The table below gives the density, volume per atom and lattice parameter c for 16 crystals of the NiAs type. All values were obtained from vdW-DF-cx calculations carried out in SIESTA.

| crystal | density (g/cm³) | volume per atom (Å³) | c (Å) |
|---|---|---|---|
| AlRu | 7.63 | 13.929 | 7.8425 |
| GeSe | 5.39 | 23.365 | 6.9967 |
| IrPb | 15.63 | 21.215 | 5.6044 |
| PtGe | 12.77 | 17.409 | 5.4030 |
| ZnS | 5.00 | 16.181 | 5.8186 |
| SiGe | 4.57 | 18.317 | 5.9375 |
| AlCu | 5.56 | 13.519 | 8.2241 |
| InSe | 6.24 | 25.802 | 7.3130 |
| TiAl | 3.74 | 16.604 | 9.2598 |
| CoTe | 8.86 | 17.471 | 5.2964 |
| CuSn | 8.03 | 18.849 | 5.0089 |
| BaS | 4.32 | 32.575 | 7.7694 |
| MoN | 9.19 | 9.939 | 5.6717 |
| PbSe | 8.00 | 29.705 | 7.5739 |
| TiS | 4.56 | 14.551 | 6.4460 |
| WN | 16.30 | 10.075 | 5.7885 |

The largest lattice parameter c in the table belongs to TiAl (9.2598 Å) and the smallest lattice parameter c to CuSn (5.0089 Å). For the majority of entries, a crystal whose lattice parameter c is larger than that of another has a lower density. Comparing AlRu and SiGe shows a deviation from this behaviour, since AlRu combines a larger lattice parameter c (7.8425 Å against 5.9375 Å) with a density that is higher (7.63 g/cm³ against 4.57 g/cm³). A similar inversion also appears for PbSe relative to ZnS: its lattice parameter c is larger (7.5739 Å against 5.8186 Å), while its density of 8.00 g/cm³ is higher than the value of 5.00 g/cm³ obtained for ZnS.